**Maximum gap near the Fermi level, change in volume per atom and distance to the site's neighbours of point defects in crystals that contain gallium**

The table lists the maximum gap near the Fermi level, change in volume per atom and distance to the site's neighbours of 9 point defects in crystals that contain gallium. All values were calculated with r2SCAN in the unnamed plane-wave code.

| crystal | crystal structure | defect | max. gap near the Fermi level (eV) | change in volume (%) | mean distance to neighbours (Å) |
|---|---|---|---|---|---|
| Ga2O3 | C2/m | Be-doped, cell of 40 atoms | 2.55 | −1.67 | 1.6858 |
| GaN | wurtzite | 6.25% O, +2% biaxial strain in the (0001) plane | 1.91 | 0.74 | 2.0438 |
| GaF3 | R-3c | Cd-doped, cell of 32 atoms | 5.46 | 2.94 | 2.1100 |
| Sc3Ga2InN6 | Cm | O-doped, cell of 24 atoms | 1.81 | 0.11 | 2.2747 |
| AlGaInP3 | C2 | Sn-doped, cell of 36 atoms | 1.65 | 1.73 | 2.5508 |
| GaCuSe2 | I-42d | Au-doped, cell of 40 atoms | 0.48 | 1.21 | 2.5755 |
| MnGa2Se4 | I-4 | Ag-doped, cell of 35 atoms | 1.68 | 0.12 | 2.6144 |
| GaIn3Te4 | I-42m | Al-doped, cell of 32 atoms | 0.21 | 0.15 | 2.6529 |
| GaSb | zinc blende | In-doped, cell of 32 atoms | 0.36 | 1.29 | 2.7944 |

At the top of the range in maximum gap near the Fermi level stands Cd-doped GaF3, with 5.46 eV. At the bottom stands Al-doped GaIn3Te4, with 0.21 eV. In most cases, a larger distance to the site's neighbours goes with a smaller maximum gap near the Fermi level. Exceptions may occur. Against this tendency, the maximum gap near the Fermi level of Cd-doped GaF3 (5.46 eV) is larger than that of Be-doped Ga2O3 (2.55 eV), although Cd-doped GaF3 has a larger distance to the site's neighbours (2.1100 Å against 1.6858 Å).